# The density and volume per atom of crystals that contain nitrogen, calculated

The table gives density and volume per atom for 12 crystals that contain nitrogen, calculated with PET-OMAD-S in UPET 0.3.1. Mean atomic mass is taken from the formula rather than calculated.

```
crystal,structure,density (g/cm³),volume per atom (Å³),mean atomic mass (u)
TiTaVN3,Imm2,9.4,9.46,54
Ta3NbN4,C2,13.5,10.66,86
Mg3Al2N4,C2/c,3.1,10.81,20
Ta2WCN2,Amm2,14.4,11.25,98
Mg7SiN6,Ibam,2.9,11.36,20
AlGa3InN5,P1,5.9,11.93,42
YSc2InN4,P2/m,5.9,12.27,44
CaSiBN,P4/nmm,3.1,12.49,23
HfTi3CN,Amm2,7.3,13.20,58
RbYCdN2,P222,4.4,23.99,63
La4P3N,Pm-3m,5.5,25.03,83
BaSrBrN,P2/m,5.0,26.37,80
```

The tendency is for the mean atomic mass to be higher in crystals whose density is higher. Not every pair follows the tendency. TiTaVN3 has a higher density than La4P3N (9.4 g/cm³ and 5.5 g/cm³), but its mean atomic mass is lower (54 u and 83 u). Volume per atom explains it. For La4P3N it is 25.03 Å³, for TiTaVN3 only 9.46 Å³. Since density is mean atomic mass divided by this volume, La4P3N ends up less dense even with its heavier atoms. At the top of the range in density stands Ta2WCN2, with 14.4 g/cm³. At the bottom stands Mg7SiN6, with 2.9 g/cm³.